Using PBEsol in ABINIT, we computed the density of states near the Fermi level and Fermi velocity of 15 crystals of four elements. The table summarizes what came out. Unlike the other columns, the mean atomic mass needs no calculation, since the formula alone determines it.

| crystal | structure | DOS within 0.2 eV of the Fermi level (states/eV per atom) | mean atomic mass (u) | mean Fermi velocity (×10⁵ m/s) |
|---|---|---|---|---|
| HfNbSiC | R3m | 0.6 | 77.87 | 3.78 |
| GaBiAsP | Pmm2 | 0.3 | 96.15 | 5.22 |
| ZrHfCN | R3m | 0.2 | 73.93 | 8.49 |
| HfWSiC | R3m | 0.4 | 100.61 | 3.91 |
| GaInSbP | P4mm | 0.3 | 84.32 | 8.82 |
| HfSiSnC | P3m1 | 0.6 | 84.32 | 2.88 |
| HgSnTeS | P4/mmm | 0.4 | 119.74 | 7.08 |
| InBAsP | R3m | 0.3 | 57.88 | 7.34 |
| ZrHfSiN | R3m | 0.4 | 77.95 | 5.76 |
| ZrVCN | R3m | 0.4 | 42.05 | 4.11 |
| ZrHfGeN | R3m | 0.4 | 89.09 | 6.07 |
| GaInSbAs | P4mm | 0.4 | 95.31 | 8.16 |
| NbNiWMo | F-43m | 1.2 | 107.85 | 2.64 |
| GaAgSeO | R3m | 0.2 | 68.14 | 4.35 |
| LiMgPtSn | F-43m | 0.3 | 86.26 | 9.75 |

The table shows an inverse tendency between density of states near the Fermi level and Fermi velocity. A higher density of states near the Fermi level mostly comes with a lower Fermi velocity. A counterexample: GaInSbAs (density of states near the Fermi level 0.4 states/eV per atom, Fermi velocity 8.16 ×10⁵ m/s) and GaAgSeO (density of states near the Fermi level 0.2 states/eV per atom, Fermi velocity 4.35 ×10⁵ m/s). The density of states near the Fermi level of GaInSbAs is higher, yet its Fermi velocity is higher. HgSnTeS and GaBiAsP form a further exception. HgSnTeS has 0.4 states/eV per atom for its density of states near the Fermi level and GaBiAsP has 0.3 states/eV per atom, so the density of states near the Fermi level of HgSnTeS is higher. Even so, HgSnTeS has a Fermi velocity of 7.08 ×10⁵ m/s, which is higher than the 5.22 ×10⁵ m/s of GaBiAsP.